# Calculated formation energy and mean nearest-neighbour distance of crystals of space group R3m that contain selenium

Calculations with PET-OMat-S+D3(BJ), run in UPET, provide the formation energy and mean nearest-neighbour distance of the 9 crystals of space group R3m that contain selenium listed below.

| crystal | formation energy (eV/atom) | mean nearest-neighbour distance (Å) |
|---|---|---|
| Zn7Se2S5 | -0.803 | 2.35 |
| ZnCdSeS | -0.677 | 2.41 |
| GaSe | -0.557 | 2.46 |
| Ga2TeSe | -0.409 | 2.52 |
| Al2TeSe | -0.435 | 2.55 |
| Cd7Se2S5 | -0.640 | 2.56 |
| Hg7Se2S5 | -0.177 | 2.58 |
| GaBiTe2Se | -0.241 | 2.88 |
| InSb3Te3Se3 | -0.229 | 2.91 |

A higher formation energy is usually accompanied by a larger mean nearest-neighbour distance in this table. Not every crystal fits. Ga2TeSe has a higher formation energy than Cd7Se2S5 (-0.409 eV/atom against -0.640 eV/atom), but a smaller mean nearest-neighbour distance (2.52 Å against 2.56 Å).

Calculations of this kind do not show whether all of these crystals can be made, and some of them exist only on paper.